### Table of maximum atomic spin moments for crystals of space group C2/m

Listed here are 13 crystals of space group C2/m with their maximum atomic spin moments, calculated at the revTPSS level using VASP 6.6.1. The crystal structures were relaxed beforehand with a different method, PBEsol. Unlike the other columns, the mean atomic mass was not calculated but derived from the formula of each crystal.

\begin{tabular}{lrr}
\hline
crystal & mean atomic mass (u) & max. spin moment of an atom (μB) \\
\hline
Fe3Ni & 56.56 & 2.56 \\
Sr2ZrRuO6 & 46.35 & 0.04 \\
BaMoP2O8 & 35.27 & 1.68 \\
MnCr2S4 & 41.02 & 3.86 \\
CuH4Cl2O2 & 18.94 & 0.64 \\
FeH4Cl2O2 & 18.09 & 3.55 \\
Al6WMo & 55.21 & 0.43 \\
CrAuO2 & 70.24 & 2.72 \\
VMnInB2 & 48.46 & 0.46 \\
Cu2P2O7 & 27.37 & 0.69 \\
NaCrO2 & 26.75 & 2.73 \\
Fe2Pd & 72.70 & 2.38 \\
MnFe2 & 55.54 & 1.75 \\
\hline
\end{tabular}

Sorting the crystals by maximum atomic spin moment does not bring their mean atomic masses into any recognizable pattern. Of the crystals in the table, MnCr2S4 has the largest maximum atomic spin moment (3.86 μB) and Sr2ZrRuO6 the smallest (0.04 μB).